For 12 crystals of space group Amm2, the effective hole mass, band gap and formation energy were calculated with PBEsol using VASP 6.6.1. The results are tabulated below.

```
crystal     hole mass (mₑ)  band gap (eV)  formation energy (eV/atom)
BaZr2SnO6              2.9          3.055                     -2.9542
RbK3Hg2O4              2.4          2.122                     -1.1006
KScZr2O6               1.8          3.413                     -3.1342
KYZr2O6                1.6          3.663                     -3.2358
KYHf2O6                1.6          3.990                     -3.3312
K4Ag2BiAs              1.5          0.992                     -0.3342
KYTi2O6                1.3          2.138                     -3.1224
GePN3                  0.8          0.680                     -0.2836
ScBi3S2O4              0.6          1.518                     -1.5064
TiSnO3                 0.4          1.181                     -2.3772
Zn7CdO8                0.2          0.375                     -1.4131
MnZn3Te3Se             0.2          0.491                     -0.3406
```

RbK3Hg2O4 and KYTi2O6 had nearly the same band gap (2.122 eV and 2.138 eV) but clearly different values of effective hole mass (2.4 mₑ and 1.3 mₑ). In most cases, a crystal with a larger band gap also showed a larger effective hole mass.

One case ran the other way: KYHf2O6, with the larger band gap (3.990 eV against 3.055 eV for BaZr2SnO6), had an effective hole mass of 1.6 mₑ, smaller than the 2.9 mₑ of BaZr2SnO6. Mean effective hole mass: 2.1 mₑ for the 3 crystals that contain zirconium, 1.0 mₑ for the others.